In what follows, 8 sheets that contain sulfur are compared by their electron affinity, ionisation energy and band gap, all calculated with PBEsol in VASP 6.6.1.

```
crystal	electron affinity (eV)	ionisation energy (eV)	band gap (eV)
Hf2TiSe3S3	5.32	5.5	0.169
Sn3Te2S4	5.17	5.9	0.737
GeSnSb4S8	5.10	5.5	0.416
Bi4Sb2Te2S7	5.04	6.0	0.936
ZnBi2S4	4.87	6.0	1.155
Sn3Se2S2O2	4.71	6.3	1.579
Bi4Sb2Te6S3	4.61	5.3	0.705
AlS	3.59	5.4	1.831
```

Crystals with a larger band gap mostly have a smaller electron affinity. For Bi4Sb2Te2S7, the band gap of 0.936 eV exceeds the 0.705 eV of Bi4Sb2Te6S3, yet its electron affinity is larger, 5.04 eV against 4.61 eV, contrary to the trend. Of the crystals listed, AlS has the largest band gap, 1.831 eV, and Hf2TiSe3S3 the smallest, 0.169 eV.